**Minimum direct gaps of crystals that contain sulfur: calculated values**

The table lists the calculated minimum direct gaps of 10 crystals that contain sulfur, obtained at the r2SCAN level with GPAW. The calculations started from structures that had already been relaxed with r2SCAN+D3(BJ). The average atomic mass came from the formula alone, not from the calculations.

| crystal | mean atomic mass (u) | minimum direct gap (eV) |
|---|---|---|
| W2Mo2Te5S3 (Pm) | 107.81 | 0.9 |
| Bi2S2ICl (Pmn2_1) | 107.40 | 2.3 |
| W2Se3S (Pmc2_1) | 106.11 | 1.4 |
| W2SeS3 (P3m1) | 90.47 | 1.5 |
| Mo2TeSeS2 (P3m1) | 77.10 | 1.2 |
| SnPbS4 (P3m1) | 75.69 | 1.0 |
| PtSnS4 (C2/m) | 73.67 | 1.5 |
| MoSeS (Pm) | 68.99 | 1.2 |
| MoSnS4 (P-6m2) | 57.15 | 1.2 |
| Al2SeS (P3m1) | 41.25 | 2.7 |

At one end of the range was Al2SeS, with a minimum direct gap of 2.7 eV. At the other was W2Mo2Te5S3, with 0.9 eV. In this table, the mean atomic mass and the minimum direct gap showed no clear relation to each other. The mean atomic mass hardly separated Bi2S2ICl from W2Se3S (107.40 u against 106.11 u). The minimum direct gap did, at 2.3 eV against 1.4 eV.